**On the band gap, effective electron mass and effective hole mass of crystals that contain hafnium**

For 7 crystals that contain hafnium, the band gap, effective electron mass and effective hole mass were calculated with PBEsol in Quantum ESPRESSO 7.5, and the results are collected in the following table. The column of mean atomic masses is derived from the formulae and does not depend on the calculations. Not all of the crystals considered here are necessarily accessible in practice. Calculations of this kind do not decide that question, and some of the crystals exist only on paper.

```
crystal     structure  band gap (eV)  electron mass (mₑ)  mean atomic mass (u)  hole mass (mₑ)
Zr3Hf3N8         R-3m          0.653                0.25                    66            0.61
HfSnS4           Imma          0.324                0.26                    71            0.32
ZrHfPb2O6        I4mm          2.163                0.32                    78            0.56
Sr3HfTi2O9     P4/mmm          1.805                0.61                    45            1.41
Hf2Ti3O10        C2/m          1.457                1.17                    44            0.74
HfSi3PbO9       P-6c2          3.718                1.59                    44            1.12
ZrHfTiO6         P3m1          1.914                1.74                    46            0.71
```

A tendency is seen for the mean atomic mass to decrease as the effective hole mass increases: crystals with a larger effective hole mass mostly show a lower mean atomic mass. Comparison of Sr3HfTi2O9 with Hf2Ti3O10 shows a departure from this pattern. The effective hole mass of Sr3HfTi2O9 is larger (1.41 mₑ compared with 0.74 mₑ), whereas its mean atomic mass is higher (45 u compared with 44 u). Among the crystals listed, Sr3HfTi2O9 has the largest effective hole mass, at 1.41 mₑ, whereas the smallest effective hole mass, 0.32 mₑ, belongs to HfSnS4.